# Data for point defects in crystals that contain carbon: change in volume per atom and distance to the site's neighbours

Listed below are the change in volume per atom and distance to the site's neighbours of 8 point defects in crystals that contain carbon. All values were obtained from calculations with GFN1-xTB in tblite.

| crystal | crystal structure | defect | change in volume (%) | mean distance to neighbours (Å) |
|---|---|---|---|---|
| Ti4WC5 | R-3m | 6.67% P | 3.68 | 2.33 |
| Ti2C | R-3m | P-doped, cell of 36 atoms | 2.82 | 2.39 |
| Ti8C5 | R-3m | 5% P | 2.28 | 2.31 |
| Si5SnC6 | R3 | P-doped, cell of 48 atoms | 2.27 | 2.22 |
| Si5GeSnC5 | P3m1 | In-doped, cell of 36 atoms | 1.14 | 2.29 |
| TiSi4C5 | R3m | Sb-doped, cell of 40 atoms | 0.86 | 2.11 |
| Si4GeSnC4 | P3m1 | N-doped, cell of 30 atoms | -0.42 | 2.01 |
| Ti3CN2 | P-3m1 | 8.33% Mo | -0.62 | 2.12 |

The change in volume per atom ranges from -0.62 % for Ti3CN2 with 8.33% Mo to 3.68 % for Ti4WC5 with 6.67% P. For most entries, a larger distance to the site's neighbours is accompanied by a larger change in volume per atom. This does not hold for P-doped Ti2C and Ti4WC5 with 6.67% P. The distance to the site's neighbours of P-doped Ti2C is larger (2.39 Å against 2.33 Å), but its change in volume per atom is smaller (2.82 % against 3.68 %).